## A data brief on crystals that contain cobalt: formation energy, net spin moment per atom and volume per atom

Listed here are 10 crystals that contain cobalt together with their formation energy, net spin moment per atom and volume per atom. The values come from PBE calculations run in the unnamed code.

| crystal | structure | formation energy (eV/atom) | net moment per atom (μB) | volume per atom (Å³) |
|---|---|---|---|---|
| CoSbO3 | R3 | -0.949 | 0.00 | 12.1 |
| FeCo2MoP2 | P-62m | -0.576 | 0.44 | 11.6 |
| Ti2CoNiO6 | R3 | -2.069 | 0.50 | 10.3 |
| Co3Ni2Pd5 | Cmmm | 0.057 | 0.90 | 13.3 |
| CrCoAs | P-62m | -0.149 | 1.05 | 13.0 |
| Co6Ni5Rh | P3m1 | 0.027 | 1.19 | 11.3 |
| MnCoNiPt | P4/mmm | -0.114 | 1.31 | 12.6 |
| MnFeCo2Ni2Pt2 | P4mm | -0.112 | 1.39 | 12.6 |
| Co9Ag | Amm2 | 0.139 | 1.48 | 11.6 |
| Fe3Co5 | Pmm2 | -0.013 | 2.10 | 11.4 |

In most cases, a crystal whose formation energy is higher also has a larger net spin moment per atom. For Co3Ni2Pd5 and MnCoNiPt, the relation is reversed. The formation energy of Co3Ni2Pd5 is higher (0.057 eV/atom against -0.114 eV/atom), but its net spin moment per atom is smaller (0.90 μB against 1.31 μB). Of all entries, Ti2CoNiO6 shows the lowest formation energy, -2.069 eV/atom, while Co9Ag shows the highest, 0.139 eV/atom.